The table lists the band gap, electron affinity and ionisation energy of 11 films that contain silicon, calculated with PW91 in GPAW. The crystal structures had been relaxed with PBE before these calculations.

```json
[
  {"crystal": "SiGeO4(100)", "crystal structure": "Cmmm", "film": "6.1 Å", "band gap (eV)": 3.1, "electron affinity (eV)": 5.2, "ionisation energy (eV)": 8.2},
  {"crystal": "SiO2(0001)", "crystal structure": "P3_121", "film": "7.4 Å", "band gap (eV)": 3.7, "electron affinity (eV)": 4.5, "ionisation energy (eV)": 8.2},
  {"crystal": "TiSiO4(100)", "crystal structure": "Cmmm", "film": "15.7 Å", "band gap (eV)": 0.9, "electron affinity (eV)": 6.6, "ionisation energy (eV)": 7.6},
  {"crystal": "Si3N4(0001)", "crystal structure": "P6_3/m", "film": "5.9 Å", "band gap (eV)": 2.3, "electron affinity (eV)": 3.9, "ionisation energy (eV)": 6.2},
  {"crystal": "ZnSiP2(110)", "crystal structure": "I-42d", "film": "17.2 Å", "band gap (eV)": 0.9, "electron affinity (eV)": 4.6, "ionisation energy (eV)": 5.6},
  {"crystal": "Si15As2N18(0001)", "crystal structure": "–", "film": "7 Å, As at the surface", "band gap (eV)": 1.1, "electron affinity (eV)": 4.2, "ionisation energy (eV)": 5.4},
  {"crystal": "Si3Ge4SnPbC(010)", "crystal structure": "Cm", "film": "3.9 Å", "band gap (eV)": 0.6, "electron affinity (eV)": 4.2, "ionisation energy (eV)": 4.8},
  {"crystal": "Si5Sn(11-20)", "crystal structure": "P3m1", "film": "8.0 Å, H-capped", "band gap (eV)": 1.2, "electron affinity (eV)": 3.6, "ionisation energy (eV)": 4.8},
  {"crystal": "SiSn(11-20)", "crystal structure": "R-3m", "film": "6.4 Å, H-capped", "band gap (eV)": 1.3, "electron affinity (eV)": 3.5, "ionisation energy (eV)": 4.8},
  {"crystal": "Si3Ge4C(11-20)", "crystal structure": "P3m1", "film": "9.5 Å", "band gap (eV)": 0.3, "electron affinity (eV)": 4.4, "ionisation energy (eV)": 4.7},
  {"crystal": "SiGe(110)", "crystal structure": "zinc blende", "film": "9.9 Å, H-capped", "band gap (eV)": 1.2, "electron affinity (eV)": 3.3, "ionisation energy (eV)": 4.5}
]
```

The 3 crystals that contain oxygen have a mean ionisation energy of 8.0 eV, while the others have one of 5.1 eV. Crystals with a larger electron affinity mostly have a higher ionisation energy as well. Si3Ge4C(11-20) and Si3N4(0001) break the pattern. The electron affinity is 4.4 eV for Si3Ge4C(11-20) and 3.9 eV for Si3N4(0001), yet the ionisation energy of Si3Ge4C(11-20), 4.7 eV, is lower than the 6.2 eV of Si3N4(0001).